## Minimum direct gaps of crystals of space group Pna2_1

The following table gives the minimum direct gaps for 10 crystals of space group Pna2_1. The values are results of HSE06@PBE calculations run in GPAW 26.7.0. Structural relaxation had been performed separately, with r2SCAN, before the values reported here were computed. The mean atomic mass in the table is not a calculated result but follows directly from the chemical formula.

\begin{tabular}{lrr}
\hline
crystal & mean atomic mass (u) & minimum direct gap (eV) \\
\hline
BeSiN2 & 16.3 & 6.728 \\
LiGaO2 & 27.2 & 5.010 \\
ZnSiN2 & 30.4 & 5.202 \\
MgGeP2 & 39.7 & 2.349 \\
ZnGeN2 & 41.5 & 3.251 \\
InAlN2 & 42.5 & 2.729 \\
ZnSnN2 & 53.0 & 1.327 \\
CdP2 & 58.1 & 2.386 \\
MgGeAs2 & 61.7 & 1.509 \\
LiInSe2 & 69.9 & 2.510 \\
\hline
\end{tabular}

Of all crystals listed, BeSiN2 shows the largest minimum direct gap (6.728 eV). At the other end of the range stands ZnSnN2, with 1.327 eV. The data suggest an inverse link between mean atomic mass and minimum direct gap, in the sense that a smaller minimum direct gap is mostly found together with a higher mean atomic mass.

Against this tendency, LiInSe2 has a higher mean atomic mass than ZnSnN2 (69.9 u and 53.0 u) but a larger minimum direct gap (2.510 eV and 1.327 eV). Descending one group of the periodic table in the series ZnSiN2 5.202 eV, ZnGeN2 3.251 eV, ZnSnN2 1.327 eV, the minimum direct gap decreases at every step.